### Computed elastic constant C11, bulk modulus and Debye temperature of crystals of space group P-3m1

Here we have 11 crystals of space group P-3m1, and the table gives their elastic constant C11, bulk modulus and Debye temperature as we calculate them with r2SCAN in VASP. We don't compute the mean atomic mass. It follows directly from the chemical formula.

| crystal | C11 (GPa) | bulk modulus (GPa) | mean atomic mass (u) | elastic Debye temperature (K) |
|---|---|---|---|---|
| CdPb2Te3 | 68.41 | 45.66 | 152 | 160 |
| Hf2SeN2 | 299.12 | 172.01 | 93 | 397 |
| MgCdS2 | 128.44 | 80.64 | 50 | 328 |
| Mg3Bi2 | 71.48 | 41.36 | 98 | 188 |
| AlGa2N3 | 549.12 | 254.13 | 35 | 837 |
| YSc2N3 | 387.80 | 193.78 | 37 | 776 |
| Ta2NbP3 | 304.68 | 183.35 | 91 | 410 |
| MgCdTe2 | 77.25 | 52.24 | 98 | 161 |
| SnPb2S3 | 98.90 | 57.81 | 105 | 247 |
| Y2O3 | 263.43 | 152.71 | 45 | 431 |
| Ta2NbGe3 | 253.40 | 158.45 | 112 | 339 |

The bulk modulus runs from 41.36 GPa for Mg3Bi2 up to 254.13 GPa for AlGa2N3. If we compare any two crystals, the one with the higher elastic constant C11 most often has the higher bulk modulus as well. Not every pair follows it. Mg3Bi2 has an elastic constant C11 of 71.48 GPa and CdPb2Te3 one of 68.41 GPa, but the bulk modulus of Mg3Bi2 is 41.36 GPa, which is lower than the 45.66 GPa of CdPb2Te3. Averaging the bulk modulus over the 3 crystals that contain nitrogen gives 206.64 GPa. Over the remaining crystals it gives 96.53 GPa.